We calculated volume per atom and density for 13 crystals of space group I4/mmm with PBEsol, using VASP 6.6.1. The table gives the results. The mean atomic mass is not a calculated result but follows from the formula.

| crystal | volume per atom (Å³) | density (g/cm³) | mean atomic mass (u) |
|---|---|---|---|
| Co2Ir | 11.7 | 14.7 | 103 |
| Li2Nb2PbO7 | 11.7 | 6.1 | 43 |
| Y2MgO4 | 11.8 | 5.4 | 38 |
| Ni2Pd | 11.9 | 10.4 | 75 |
| K2CoF4 | 15.1 | 3.3 | 30 |
| Zn2Sn3O5 | 15.3 | 6.2 | 57 |
| Ag3Pt4 | 15.6 | 16.8 | 158 |
| Al2Ga | 16.5 | 4.2 | 41 |
| GdAg2Si2 | 18.0 | 7.9 | 86 |
| Al5Sn2 | 19.5 | 4.5 | 53 |
| Gd2CuS4 | 19.7 | 6.1 | 72 |
| Zr2Au | 20.5 | 10.2 | 126 |
| MgSn2SeS2 | 22.9 | 4.9 | 67 |

The highest density is found for Ag3Pt4 and the lowest density for K2CoF4, at 16.8 g/cm³ and 3.3 g/cm³. In most cases, the mean atomic mass increases as the density does. An exception: the density of Li2Nb2PbO7 is higher than that of MgSn2SeS2 (6.1 g/cm³ against 4.9 g/cm³), whereas its mean atomic mass is lower (43 u against 67 u). The larger volume per atom of MgSn2SeS2, 22.9 Å³ against 11.7 Å³ for Li2Nb2PbO7, explains why it is less dense than Li2Nb2PbO7 although its atoms are heavier. Y2MgO4 is a further exception: its density is higher than that of Al5Sn2 (5.4 g/cm³ against 4.5 g/cm³), yet its mean atomic mass is lower (38 u against 53 u). Al5Sn2 has heavier atoms than Y2MgO4, yet its volume per atom of 19.5 Å³, against 11.8 Å³, outweighs this and makes it the less dense crystal.